For 9 crystals that contain sulfur, the effective electron mass and band gap were calculated with r2SCAN+D3(BJ) in the unnamed plane-wave code. The values are given below.

```
crystal	structure	electron mass (mₑ)	band gap (eV)
Zn2Cd4TeS5	P3m1	0.154	0.73
GaCdCuS3	Cc	0.147	0.75
W3MoS8	P-6m2	0.655	0.93
WS2	P6_3/mmc	0.534	1.12
HfSnS4	P-3m1	0.647	1.39
Nb2SeS3Br4	Cm	1.205	1.43
ZnAg2SiS4	Pmn2_1	0.231	1.91
GaPSe2S2	C2	0.710	2.04
H5C5SN3	P-1	2.428	2.11
```

The band gap of H5C5SN3, 2.11 eV, is the largest band gap in the table. At the other end stands Zn2Cd4TeS5 with 0.73 eV. A tendency is seen for the effective electron mass to be larger in crystals whose band gap is larger. ZnAg2SiS4 and W3MoS8 run against this. ZnAg2SiS4 has the larger band gap (1.91 eV against 0.93 eV), but its effective electron mass, 0.231 mₑ, is smaller than the 0.655 mₑ of W3MoS8. Calculations like these leave open whether all of the crystals can be made, and some of them exist only on paper.